The table lists band gap and ionisation energy for 15 films with (11-20) faces, calculated with PBE+D3(BJ) in GPAW. The calculations use structures relaxed with PBE.

```
crystal,crystal structure,film,band gap (eV),ionisation energy (eV)
CaClF(11-20),P6_3/mmc,3.9 Å,5.3,8.079
K2NaCl3(11-20),P-3m1,8.6 Å,4.4,5.980
ZnBeTeS(11-20),R3m,3.9 Å,3.3,5.872
AlGaAsN(11-20),P3m1,3.6 Å,2.2,5.462
GaAlP2(11-20),P3m1,3.9 Å,2.1,5.888
Al3As2P(11-20),P3m1,4.0 Å,2.1,5.768
HgCdSe2(11-20),P3m1,4.4 Å,1.7,5.709
In4CdAs4S(11-20),R3m,4.3 Å,1.5,5.187
CdTe(11-20),wurtzite,11.7 Å,1.5,5.360
Cd3TeSeS(11-20),P3m1,8.8 Å,1.4,5.614
ZnSiN2(11-20),R3m,9.3 Å,1.2,5.407
ZnCdO2(11-20),P3m1,6.9 Å,0.9,5.849
GaInSbP(11-20),R3m,8.6 Å,0.9,4.816
In2SbAs(11-20),R3m,9.1 Å,0.7,4.735
Sr2AgAuBi2(11-20),P-6m2,9.8 Å,0.3,3.825
```

The largest band gap is found for CaClF(11-20) and the smallest band gap for Sr2AgAuBi2(11-20), at 5.3 eV and 0.3 eV. The band gap and the ionisation energy largely follow each other: a larger band gap usually comes with a higher ionisation energy. An exception: the band gap of AlGaAsN(11-20) is larger than that of ZnCdO2(11-20) (2.2 eV against 0.9 eV), whereas its ionisation energy is lower (5.462 eV against 5.849 eV). The tendency also fails for In4CdAs4S(11-20) and ZnSiN2(11-20). With band gap values of 1.5 eV and 1.2 eV, In4CdAs4S(11-20) has the larger band gap, yet its ionisation energy, 5.187 eV, is lower than that of ZnSiN2(11-20), 5.407 eV.